Effective electron mass and band gap of crystals that contain oxygen: Calculated Values

The effective electron mass and band gap of 12 crystals that contain oxygen were computed in GPAW at the PBE level and are listed here. The geometries used here were relaxed with PBEsol in an earlier step. No calculation enters the mean atomic mass, which the formula alone fixes.

\begin{tabular}{lrrrr}
\hline
crystal & structure & electron mass (mₑ) & mean atomic mass (u) & band gap (eV) \\
\hline
Lu2ScTaO7 & Ama2 & 1.19 & 63 & 3.38 \\
Sr2ZrPbO6 & P4mm & 0.25 & 57 & 1.04 \\
HfGeO4 & I4\_1/a & 0.75 & 53 & 4.27 \\
BaSrTiSnO6 & I-4 & 0.57 & 49 & 3.12 \\
SrTi2PbO6 & Imm2 & 0.70 & 49 & 2.15 \\
AlIn3O6 & R3 & 0.21 & 47 & 1.82 \\
MoTe3O12 & Im-3m & 0.31 & 42 & 0.39 \\
K3TaNb2O9 & Cm & 0.50 & 42 & 2.05 \\
La2YAl3O9 & Cmmm & 0.53 & 39 & 3.30 \\
LaYAl2O6 & P4/mmm & 0.51 & 38 & 3.19 \\
LiAl4Ag3O8 & C2 & 0.44 & 35 & 1.34 \\
SiCO4 & P2\_1 & 0.60 & 17 & 6.40 \\
\hline
\end{tabular}

At 6.40 eV, the band gap of SiCO4 is the largest in the set, and at 0.39 eV, that of MoTe3O12 is the smallest. Crystals with a larger band gap mostly have a larger effective electron mass as well.

The tendency fails for La2YAl3O9 and SrTi2PbO6. Although La2YAl3O9 has the larger band gap, 3.30 eV against 2.15 eV, its effective electron mass of 0.53 mₑ is smaller than the 0.70 mₑ of SrTi2PbO6. Likewise, the band gap of AlIn3O6 is larger than that of MoTe3O12, 1.82 eV against 0.39 eV, yet the effective electron mass of AlIn3O6 is smaller, 0.21 mₑ against 0.31 mₑ.